Maximum shift of a host atom and defect formation energy of point defects in crystals that contain germanium

Calculations with PET-OMat-S in UPET give the maximum shift of a host atom and defect formation energy shown here. The set holds 10 point defects in crystals that contain germanium.

```
crystal      crystal structure                                                                   defect  max. shift of a host atom (Å)  defect formation energy (eV)
GeO2                  P4_2/mnm  O interstitial, −2% biaxial strain in the (001) plane, cell of 25 atoms                          0.590                           6.3
W2MoSi5Ge                 Fmm2                                       Ge-on-W antisite, cell of 27 atoms                          0.095                           4.5
Si14GePb                 P-42m                                        Ge interstitial, cell of 33 atoms                          1.138                           2.8
CaBe2Ge2                P4/nmm                                             Ca vacancy, cell of 29 atoms                          0.071                           2.7
Ta2W2Si7Ge                  Cm                                         N interstitial, cell of 37 atoms                          0.157                           1.6
Si4Ge3Sn2C3               P3m1                        Sn-on-Ge antisite (site 2 of 3), cell of 36 atoms                          0.146                           1.1
Si2Ge3C                     Cm                               Ge vacancy (site 2 of 6), cell of 35 atoms                          0.497                           1.1
Mg6SiGe2                  Immm                                         H interstitial, cell of 37 atoms                          0.092                           0.9
Rh6GePb                  P-6m2                               Rh vacancy (site 1 of 2), cell of 23 atoms                          0.108                           0.8
Ta2SiGe                   Pmm2                                      Ta-on-Ge antisite, cell of 32 atoms                          0.196                           0.8
```

In this table, defect formation energy and maximum shift of a host atom show no clear relation.